Density of states near the Fermi level and formation energy of crystals that contain carbon

The table below lists the density of states near the Fermi level and formation energy of 8 crystals that contain carbon, calculated with PBEsol in Quantum ESPRESSO 7.5.

| crystal | DOS within 0.2 eV of the Fermi level (states/eV per atom) | formation energy (eV/atom) |
|---|---|---|
| Sn2CS (P6_3/mmc) | 0.317 | 0.439 |
| Mg2Co3Pt3C2 (P-4m2) | 0.765 | -0.057 |
| GeSnC3 (R3m) | 0.134 | 0.996 |
| Hf2Ti3C2N3 (Cm) | 0.304 | -1.562 |
| HfAlWC (P-6m2) | 0.531 | -0.410 |
| Cd6PtRuC2 (P4/mmm) | 0.652 | 0.978 |
| AlInCO (P3m1) | 0.140 | -0.589 |
| TaVCN (R-3m) | 0.404 | -0.865 |

No clear link between the density of states near the Fermi level and the formation energy shows up in these results.